Results for crystals of three elements: effective hole mass, minimum direct gap and effective electron mass

Below are 8 crystals of three elements with their effective hole mass, minimum direct gap and effective electron mass, as calculated in PySCF with PBE. Before these calculations, all structures were relaxed with PBE+D3(BJ). The mean atomic mass is simply derived from the formula, so it does not depend on the calculations.

| crystal | hole mass (mₑ) | mean atomic mass (u) | minimum direct gap (eV) | electron mass (mₑ) |
|---|---|---|---|---|
| TaAsCl8 (P2) | 2.042 | 53.95 | 2.4 | 1.95 |
| TaSbCl8 (P2) | 1.828 | 58.63 | 2.1 | 2.20 |
| TaBiCl8 (P2) | 1.787 | 67.35 | 2.3 | 2.29 |
| Mo2Te3Se (P3m1) | 1.344 | 108.95 | 0.9 | 0.48 |
| WSeS (P-6m2) | 0.778 | 98.29 | 1.5 | 0.57 |
| WSeS (P6_3mc) | 0.685 | 98.29 | 1.8 | 0.47 |
| Hf3SeS5 (P31m) | 0.585 | 86.08 | 1.6 | 0.54 |
| WMoO4 (P-6m2) | 0.511 | 57.30 | 1.3 | 0.63 |

On the whole, the effective hole mass and the minimum direct gap go up together: a larger effective hole mass tends to come with a larger minimum direct gap. The trend breaks for Mo2Te3Se and Hf3SeS5. Mo2Te3Se has an effective hole mass of 1.344 mₑ and Hf3SeS5 one of 0.585 mₑ, yet the minimum direct gap is 0.9 eV for Mo2Te3Se and 1.6 eV for Hf3SeS5, so smaller for Mo2Te3Se.